**Basal-plane Drude plasma energy, elastic constant C12 and c-axis product of resistivity and mean free path across crystals that contain tantalum**

We calculate the basal-plane Drude plasma energy, elastic constant C12 and c-axis product of resistivity and mean free path of 12 crystals that contain tantalum with PBEsol, running the unnamed code, and collect the results in this table.

| crystal | structure | basal-plane Drude plasma energy (eV) | C12 (GPa) | c-axis product of resistivity and mean free path (×10⁻¹⁶ Ω m²) |
|---|---|---|---|---|
| TaNbW2 | P4/mmm | 8.16 | 219 | 6.6 |
| TaAlCoRh | P4mm | 5.21 | 140 | 9.2 |
| TaAlPt2 | P4/mmm | 5.98 | 192 | 10.6 |
| HfTaVN3 | P-6 | 2.92 | 206 | 13.3 |
| TaNbAg2 | P4/mmm | 7.78 | 83 | 13.4 |
| HfTaC2 | P-3m1 | 5.01 | 130 | 13.4 |
| Ta2VMoC2 | P3m1 | 3.97 | 163 | 13.6 |
| TaAl2Rh | P4/mmm | 5.75 | 155 | 14.9 |
| Ta3Cu2 | I4/mmm | 5.37 | 183 | 20.7 |
| TaNbMoP3 | P3m1 | 3.53 | 118 | 21.7 |
| TaNbVN3 | P-6 | 2.88 | 222 | 28.9 |
| Ta2AlRu3 | P4/mmm | 4.78 | 228 | 60.9 |

The basal-plane Drude plasma energy and the elastic constant C12 show no clear relation in this table. The table's highest elastic constant C12 belongs to Ta2AlRu3 (228 GPa), its lowest to TaNbAg2 (83 GPa).